## Table of crystals of space group I-42d with formation energy, density and volume per atom

The table holds 8 crystals of space group I-42d. It lists their formation energy, density and volume per atom. CP2K was used to compute these with PBE+D3. Mean atomic mass is taken from the formula. It is not part of the computed results.

| crystal | mean atomic mass (u) | formation energy (eV/atom) | density (g/cm³) | volume per atom (Å³) |
|---|---|---|---|---|
| SnSe2 | 92.2 | -0.2793 | 4.89 | 31.3 |
| ZnCl2 | 45.4 | -1.2491 | 3.01 | 25.1 |
| CdBi2S4 | 94.1 | -0.4900 | 5.92 | 26.4 |
| SnTe2 | 124.6 | -0.0732 | 5.46 | 37.9 |
| SnO2 | 50.2 | -1.1915 | 3.80 | 21.9 |
| CuInS2 | 60.6 | -0.6018 | 4.73 | 21.3 |
| GaCuSe2 | 72.8 | -0.5221 | 5.47 | 22.1 |
| SnS2 | 60.9 | -0.3468 | 3.69 | 27.4 |

The density ranges from 3.01 g/cm³ to 5.92 g/cm³. The low end is ZnCl2. The high end is CdBi2S4. The mean atomic mass mostly grows with the density. A few crystals may break this pattern. CdBi2S4 and SnTe2 go against this tendency. CdBi2S4 has the higher density, 5.92 g/cm³ against 5.46 g/cm³. Yet its mean atomic mass is lower, 94.1 u against 124.6 u. Compare SnTe2 with CdBi2S4. Each atom of SnTe2 occupies 37.9 Å³. Each atom of CdBi2S4 occupies 26.4 Å³. This difference more than makes up for the heavier atoms of SnTe2. It is the reason SnTe2 is less dense. In the series SnO2 3.80 g/cm³, SnS2 3.69 g/cm³, SnSe2 4.89 g/cm³, SnTe2 5.46 g/cm³, one element moves down its group. The density neither rises nor falls all the way. The density hardly differs between SnTe2 and GaCuSe2. It is 5.46 g/cm³ and 5.47 g/cm³. The mean atomic mass is clearly different, at 124.6 u and 72.8 u.